Here are 10 films with (11-20) faces that contain palladium with their mean nearest-neighbour distance and surface energy. The values come from MACE-MPA-0 calculations run in MACE.

```
crystal            crystal structure    film  mean nearest-neighbour distance (Å)  surface energy (J/m²)
AuPdSn2(11-20)                 P-3m1   6.2 Å                               2.7450                   0.70
CoNiPd(11-20)                   P3m1   6.6 Å                               2.4304                   1.80
Pd2Te3(11-20)                    R-3  10.6 Å                               2.6750                   0.33
Co2Pd(11-20)               CdI2 type   3.9 Å                               2.4038                   1.92
PdRuSi4(11-20)                  R-3m   8.1 Å                               2.4406                   1.11
In3Pd2(11-20)                  P-3m1   6.8 Å                               2.7544                   0.71
FePd(11-20)                     R-3m   8.0 Å                               2.5759                   1.68
NiPd(11-20)                     R-3m   8.1 Å                               2.5212                   1.70
Pd2BiSb(11-20)                 P-6m2  10.5 Å                               2.7295                   0.67
ScTaPd2Sn2(11-20)                R3m   8.9 Å                               2.6588                   1.22
```

The surface energy runs from 0.33 J/m² for Pd2Te3(11-20) up to 1.92 J/m² for Co2Pd(11-20). As a rule, though with exceptions, the surface energy is lower where the mean nearest-neighbour distance is larger. This does not hold for In3Pd2(11-20) and Pd2Te3(11-20), though: the mean nearest-neighbour distance of In3Pd2(11-20) is larger (2.7544 Å compared with 2.6750 Å), yet its surface energy is higher than that of Pd2Te3(11-20) (0.71 J/m² compared with 0.33 J/m²). FePd(11-20) and PdRuSi4(11-20) are another exception: FePd(11-20) has the larger mean nearest-neighbour distance (2.5759 Å against 2.4406 Å), yet its surface energy is higher (1.68 J/m² against 1.11 J/m²). Look at CoNiPd(11-20) and PdRuSi4(11-20): mean nearest-neighbour distance of 2.4304 Å and 2.4406 Å, nearly equal, surface energy of 1.80 J/m² and 1.11 J/m², clearly not.